This table gives computed Debye temperature, elastic constant C44 and elastic constant C11 for 16 crystals that contain tellurium. The calculations used MACE-MPA-0+D3(BJ) as implemented in MACE.

```
crystal             elastic Debye temperature (K)  C44 (GPa)  C11 (GPa)
Sn2TeS3 (R-3m)                                232         21       65.5
SbAsTe2Se (R3m)                               172         21       73.5
LiAlCd2Te4 (I-42m)                            161         19       41.8
BiPTe2 (P3m1)                                 154         19       67.9
CdTe (zinc blende)                            140         17       44.9
Zn2TeSe (P3m1)                                218         16       84.5
Ag2HgSiTe4 (I-42m)                            136         15       51.4
CdAg2SiTe4 (I-42m)                            145         15       52.5
NbAg3Te3Se (R3m)                              151         14       43.5
Zn3Hg3Te5Se (P3m1)                            159         13       67.2
Zn3Hg3Te5S (P3m1)                             149         12       61.1
ZnHgTeSe (R3m)                                157         12       66.9
Zn2Cd2TeSe3 (R3m)                             180         12       70.0
ZnCd4TeSe4 (R3m)                              163         10       64.7
ZnCd2Te2S (P3m1)                              149          9       53.9
Cs2TeI6 (Fm-3m)                               106          8       18.0
```

At 232 K, Sn2TeS3 shows the highest Debye temperature of the set. Cs2TeI6 shows the lowest, with 106 K. In most cases, the crystals with a higher Debye temperature also have a higher elastic constant C11. An exception appears for LiAlCd2Te4 and Zn3Hg3Te5S. Their Debye temperatures are 161 K and 149 K, so the Debye temperature of LiAlCd2Te4 is higher. Their elastic constants C11 are 41.8 GPa and 61.1 GPa, so the elastic constant C11 of LiAlCd2Te4 is lower. The comparison of ZnCd4TeSe4 with BiPTe2 gives another counterexample. For ZnCd4TeSe4, the Debye temperature is 163 K, and for BiPTe2, it is 154 K. Despite the higher Debye temperature, ZnCd4TeSe4 has an elastic constant C11 of 64.7 GPa, which is lower than the 67.9 GPa of BiPTe2.